# Table of minimum optical phonon frequency, mean nearest-neighbour distance, maximum zone-centre phonon frequency without LO shift and formation energy for crystals of space group R3m

Listed below are 16 crystals of space group R3m with their minimum optical phonon frequency, mean nearest-neighbour distance, maximum zone-centre phonon frequency without LO shift and formation energy, calculated in VASP at the PBEsol level.

```
crystal      min. optical phonon at Γ (cm⁻¹)  mean nearest-neighbour distance (Å)  max. phonon at Γ, no LO shift (cm⁻¹)  formation energy (eV/atom)
GeSnTeSe                                  71                                2.852                                164.10                       -0.26
AgAuCl2                                  -71                                2.545                                170.54                       -0.13
GaTlSeS                                   46                                2.680                                248.29                       -0.45
InCdAsS                                   42                                2.561                                270.55                       -0.39
Mg2ZnCd2Te5                               20                                2.743                                277.13                       -0.55
Cd4HgS5                                   23                                2.529                                294.14                       -0.53
CdSnP2                                    48                                2.501                                325.35                       -0.01
Mg2Cd2TeS3                                23                                2.509                                359.40                       -0.91
Al2Ga2InP5                                47                                2.374                                459.78                       -0.41
ZnCuO2                                    75                                1.946                                484.74                       -0.96
CaZn3O4                                   38                                1.990                                597.69                       -1.77
TiNbAsC                                  171                                2.291                                605.51                       -0.77
ScZnGaO4                                 103                                1.965                                646.82                       -2.43
MgAlGaO4                                 129                                1.928                                706.37                       -2.48
ZnGeN2                                   120                                1.873                                766.54                       -0.15
ZnSiN2                                   163                                1.779                                999.04                       -0.62
```

- GeSnTeSe shows the largest mean nearest-neighbour distance in the table, 2.852 Å. The smallest mean nearest-neighbour distance, 1.779 Å, belongs to ZnSiN2.
- Across the table, the mean nearest-neighbour distance mostly decreases as the maximum zone-centre phonon frequency without LO shift increases.
- The tendency does not hold for Mg2ZnCd2Te5 compared with AgAuCl2. Although the maximum zone-centre phonon frequency without LO shift of Mg2ZnCd2Te5 is higher, at 277.13 cm⁻¹ against 170.54 cm⁻¹, its mean nearest-neighbour distance of 2.743 Å is larger than the 2.545 Å of AgAuCl2.
- Likewise, TiNbAsC has a higher maximum zone-centre phonon frequency without LO shift than ZnCuO2 (605.51 cm⁻¹ against 484.74 cm⁻¹) and still shows a larger mean nearest-neighbour distance (2.291 Å against 1.946 Å).

Imaginary phonon frequencies are reported in the table as negative values. Where they occur, the structure is not stable in this form.